The values in the table below are the lattice parameter a and formation energy of 17 crystals with the half-Heusler structure, calculated with PET-OMat-S using UPET 0.3.1.

```
crystal,a (Å),formation energy (eV/atom)
BaSrSn,8.249,-0.58
BaSrSi,7.839,-0.31
MgInSb,7.098,0.07
CePdBi,6.863,-0.82
InAgAu,6.520,-0.10
InCuSn,6.415,-0.01
LiCuBi,6.358,-0.01
YbNiSb,6.275,-0.91
HfGaAu,6.265,-0.50
MnPtSb,6.229,-0.38
MnAuSi,6.008,0.05
LiZnAs,5.964,-0.52
ZnNiSb,5.944,-0.23
CuAgPt,5.893,0.24
AlGaCu,5.782,-0.14
CoRuSi,5.497,-0.02
LiZnN,4.926,-0.32
```

The highest formation energy belongs to CuAgPt and the lowest formation energy belongs to YbNiSb, with values of 0.24 eV/atom and -0.91 eV/atom. The lattice parameter a and the formation energy do not seem to be connected in any obvious way here. With a lattice parameter a of 6.008 Å, MnAuSi is almost level with LiZnAs at 5.964 Å, but the formation energy is 0.05 eV/atom for MnAuSi and -0.52 eV/atom for LiZnAs. Among the crystals that contain copper, of which there are 4, the mean formation energy comes to 0.02 eV/atom. The other crystals have a mean of -0.35 eV/atom.